Calculations with SCAN in VASP 6.6.1 were carried out for 11 films with (11-20) faces, and the resulting band gap, ionisation energy and electron affinity are tabulated below. The crystal structures had been relaxed with PBEsol before these calculations were made.

```
crystal           crystal structure             film  band gap (eV)  ionisation energy (eV)  electron affinity (eV)
BeO(11-20)                 wurtzite           10.8 Å           6.82                     7.7                    0.92
LiInAsCl(11-20)                 R3m            4.2 Å           2.39                     5.6                    3.20
Al2GaInP4(11-20)               P3m1            3.9 Å           2.31                     6.1                    3.76
CdTe(11-20)                wurtzite           11.5 Å           1.80                     5.5                    3.74
Ca2SbBr(11-20)                P-6m2           10.6 Å           1.50                     4.6                    3.11
Si5Ge(11-20)                   P3m1  7.7 Å, H-capped           1.47                     4.9                    3.43
Mg2AsCl(11-20)                  R3m           10.9 Å           1.16                     4.7                    3.50
Al2SbP(11-20)                   R3m            8.2 Å           1.08                     5.4                    4.27
MgGeN2(11-20)                  P3m1            8.0 Å           1.03                     5.1                    4.10
Ga2CuAgO4(11-20)              P-6m2            6.0 Å           0.73                     4.9                    4.20
BiP(11-20)                      R3m           12.2 Å           0.23                     4.6                    4.39
```

At one end of the range lies BiP(11-20), whose electron affinity of 4.39 eV is the largest in the table. At the other end lies BeO(11-20), with 0.92 eV. As a rule, though not without exceptions, the electron affinity is smaller for those crystals whose band gap is larger. If Al2GaInP4(11-20) is compared with Si5Ge(11-20), the tendency is seen to be reversed. The band gap of Al2GaInP4(11-20) (2.31 eV) is larger than that of Si5Ge(11-20) (1.47 eV), whereas its electron affinity (3.76 eV) is larger than that of Si5Ge(11-20) (3.43 eV). A mean electron affinity of 4.14 eV is obtained for the 3 crystals that contain phosphorus, and one of 3.27 eV for the rest.